Young's modulus, mean nearest-neighbour distance and Poisson's ratio in a set of crystals of space group Im-3m

Below are the Young's modulus, mean nearest-neighbour distance and Poisson's ratio of 14 crystals of space group Im-3m. We calculated them with PET-OMAD-S, using UPET. Unlike the other values, the mean atomic mass is simply worked out from the formula.

| crystal | Young's modulus (GPa) | mean nearest-neighbour distance (Å) | mean atomic mass (u) | Poisson's ratio |
|---|---|---|---|---|
| Re3MoO12 | 328 | 1.869 | 53 | 0.272 |
| ReW3O12 | 318 | 1.884 | 58 | 0.277 |
| Sc4Cu3Ru | 119 | 2.767 | 59 | 0.313 |
| Y3ScCu4 | 91 | 2.922 | 71 | 0.301 |
| Ti3Ru4Si | 325 | 2.602 | 72 | 0.260 |
| Mg4Ag3Au | 77 | 2.834 | 77 | 0.322 |
| YSc3Ag4 | 79 | 2.975 | 82 | 0.335 |
| ScZr3Ru4 | 208 | 2.781 | 90 | 0.301 |
| Y4Cu3Ir | 102 | 2.951 | 92 | 0.307 |
| Y3ScAg4 | 74 | 3.061 | 93 | 0.328 |
| V3Rh12Sb | 358 | 2.635 | 94 | 0.259 |
| Zn7Pt3 | 29 | 2.543 | 104 | 0.447 |
| InSb7 | 41 | 3.229 | 121 | 0.393 |
| AlGa3Ir4 | 214 | 2.608 | 126 | 0.341 |

V3Rh12Sb has the highest Young's modulus in the table, at 358 GPa. Zn7Pt3 has the lowest Young's modulus, at 29 GPa. Here Poisson's ratio and Young's modulus mostly move in opposite directions. A higher Poisson's ratio usually comes with a lower Young's modulus. Compare AlGa3Ir4 and Y3ScCu4. AlGa3Ir4 has the higher Poisson's ratio, 0.341 against 0.301. But its Young's modulus, 214 GPa, is higher than the 91 GPa of Y3ScCu4. Compare YSc3Ag4 and AlGa3Ir4. The Poisson's ratio is nearly equal, 0.335 against 0.341, but the Young's modulus is not: 79 GPa for YSc3Ag4, 214 GPa for AlGa3Ir4.